Point defects in crystals that contain nitrogen and their gap between filled and empty levels and maximum atomic spin moment

The table below covers 8 point defects in crystals that contain nitrogen. The gap between filled and empty levels and maximum atomic spin moment in it were calculated with PBEsol+D3, using SIESTA. We took the structures as relaxed with r2SCAN and then ran the calculations on them.

| crystal | crystal structure | defect | gap between filled and empty levels (eV) | max. spin moment of an atom (μB) |
|---|---|---|---|---|
| Mg4Si2GeSnN8 | P1 | Sb-doped, cell of 32 atoms | 0.00 | 0.233 |
| SiGe5N8 | Pm | Ge vacancy (site 3 of 5), cell of 27 atoms | 0.00 | 0.813 |
| Mg2InSbN4 | Pmn2_1 | Cu-doped, cell of 32 atoms | 0.00 | 0.453 |
| Si3Ge3N8 | Pm | Ge vacancy (site 2 of 3), cell of 27 atoms | 0.02 | 0.906 |
| Li4HN | I4_1/a | Si-doped, cell of 60 atoms | 0.27 | 0.434 |
| SrMg2N2 | P4mm | N interstitial, cell of 31 atoms | 0.33 | 0.395 |
| Sn3N4 | P31c | C-doped, cell of 28 atoms | 0.37 | 0.667 |
| AlGa2N3 | Imm2 | Ga vacancy, cell of 29 atoms | 0.40 | 0.639 |

For the gap between filled and empty levels, the 3 crystals that contain germanium give a mean of 0.01 eV, and all the others a mean of 0.27 eV. For gap between filled and empty levels and maximum atomic spin moment, there's no clear pattern across the table.